We calculated the lattice parameter b, lattice parameter a and product of resistivity and mean free path for 14 crystals of space group Pmmn with PBEsol in the unnamed code, and the results are listed below.

| crystal | b (Å) | a (Å) | resistivity × mean free path (×10⁻¹⁶ Ω m²) |
|---|---|---|---|
| AgAu | 4.7464 | 2.85 | 8.9 |
| AgPt | 4.6946 | 2.79 | 8.7 |
| OsB2 | 4.6696 | 2.86 | 15.2 |
| RuB2 | 4.6253 | 2.85 | 19.0 |
| AgPd | 4.6036 | 2.81 | 10.5 |
| CuAg | 4.4563 | 2.72 | 7.8 |
| RuC2 | 4.3214 | 2.54 | 9.9 |
| OsC2 | 4.1396 | 2.77 | 12.6 |
| AlAg | 3.8796 | 3.05 | 13.6 |
| AlSb | 3.8517 | 3.78 | 10.5 |
| CuPt | 3.7609 | 2.69 | 8.1 |
| CuIr | 3.7386 | 2.68 | 7.6 |
| CuRh | 3.6689 | 2.65 | 6.5 |
| AlCu | 3.6078 | 2.86 | 11.2 |

The largest product of resistivity and mean free path belongs to RuB2 (19.0 ×10⁻¹⁶ Ω m²), and the smallest to CuRh (6.5 ×10⁻¹⁶ Ω m²). As a general tendency, the lattice parameter a is larger where the product of resistivity and mean free path is larger. RuB2 and AlSb go against this. With 19.0 ×10⁻¹⁶ Ω m², RuB2 has the larger product of resistivity and mean free path (for AlSb it is 10.5 ×10⁻¹⁶ Ω m²), but the lattice parameter a of RuB2, 2.85 Å, is smaller than that of AlSb, 3.78 Å. If you take only the 5 crystals that contain copper, their product of resistivity and mean free path averages 8.2 ×10⁻¹⁶ Ω m², compared with 12.1 ×10⁻¹⁶ Ω m² for the rest.